Table of density, density of states near the Fermi level and mean nearest-neighbour distance: crystals that contain silicon

We calculated density, density of states near the Fermi level and mean nearest-neighbour distance for 13 crystals that contain silicon with rev-vdW-DF2, running CP2K. The values follow.

| crystal | structure | density (g/cm³) | DOS within 0.2 eV of the Fermi level (states/eV per atom) | mean nearest-neighbour distance (Å) |
|---|---|---|---|---|
| LuFe2Si2 | I4/mmm | 8.0 | 0.92 | 2.4026 |
| Hf2SiGe | Pmmm | 10.3 | 0.43 | 2.7211 |
| SiSnTe | P4/nmm | 5.7 | 0.44 | 2.9531 |
| HfTaSi2 | P4/mmm | 9.6 | 0.51 | 2.6130 |
| ZrCo2Si2 | I4/mmm | 6.6 | 0.52 | 2.3684 |
| TiTaSi4 | F222 | 6.5 | 0.27 | 2.5505 |
| Ta2SiGe | Pmmm | 11.7 | 0.43 | 2.6207 |
| ScCo2Si2 | I4/mmm | 5.4 | 0.51 | 2.3680 |
| Hf2Si3Ge5 | I-4m2 | 5.4 | 0.44 | 2.4862 |
| TaSiC2 | P3m1 | 7.9 | 0.21 | 1.9702 |
| Pt2Si | I4/mmm | 14.7 | 0.26 | 2.4849 |
| NbWMoSi6 | Fmm2 | 7.1 | 0.28 | 2.6331 |
| PdPtSi2 | Pmc2_1 | 9.8 | 0.25 | 2.4461 |

Density and mean nearest-neighbour distance show no clear relation in this table. The largest mean nearest-neighbour distance is that of SiSnTe, at 2.9531 Å, and the smallest is that of TaSiC2, at 1.9702 Å.